Each row gives mean nearest-neighbour distance, density of states near the Fermi level and work function for one of 10 films with (110) faces. The values come from PBE calculations in VASP 6.6.1.

| crystal | crystal structure | film | mean nearest-neighbour distance (Å) | DOS within 0.2 eV of the Fermi level (states/eV per atom) | work function (eV) |
|---|---|---|---|---|---|
| FeN(110) | – | 9 Å, Fe at the surface | 1.796 | 0.67 | 5.0 |
| Pd(110) | – | 12 Å, Pd at the surface | 2.736 | 2.32 | 4.8 |
| Al2CoNi(110) | P4/mmm | 4.1 Å | 2.473 | 0.79 | 4.8 |
| FeNi(110) | P4/mmm | 10.7 Å | 2.489 | 0.86 | 4.6 |
| TiTaCoRu(110) | P4mm | 8.7 Å | 2.562 | 0.84 | 4.4 |
| MgPtSb(110) | half-Heusler | 6.7 Å | 2.677 | 0.57 | 4.3 |
| In2B5N7(110) | – | 9 Å, In at the surface | 1.653 | 0.23 | 4.1 |
| ScAg(110) | CsCl type | 7.3 Å | 2.904 | 1.25 | 3.5 |
| La2CuSi(110) | P4/mmm | 7.7 Å | 3.058 | 0.94 | 3.2 |
| ZrNbCN(110) | P4/mmm | 6.9 Å | 2.203 | 0.42 | 2.9 |

The density of states near the Fermi level ranges from 0.23 states/eV per atom for In2B5N7(110) to 2.32 states/eV per atom for Pd(110). The density of states near the Fermi level and the mean nearest-neighbour distance tend to increase together in this table. An exception: Pd(110) has a higher density of states near the Fermi level than La2CuSi(110) (2.32 states/eV per atom against 0.94 states/eV per atom), yet its mean nearest-neighbour distance of 2.736 Å is smaller than the 3.058 Å of La2CuSi(110). Another case is Al2CoNi(110) compared with MgPtSb(110). Al2CoNi(110) has the higher density of states near the Fermi level of the two, 0.79 states/eV per atom, while MgPtSb(110) has 0.57 states/eV per atom. However, the mean nearest-neighbour distance of Al2CoNi(110) is 2.473 Å, which is smaller than the value for MgPtSb(110), 2.677 Å. Of the crystals listed, 3 contain nitrogen. Their mean density of states near the Fermi level is 0.44 states/eV per atom, against 1.08 states/eV per atom for the others.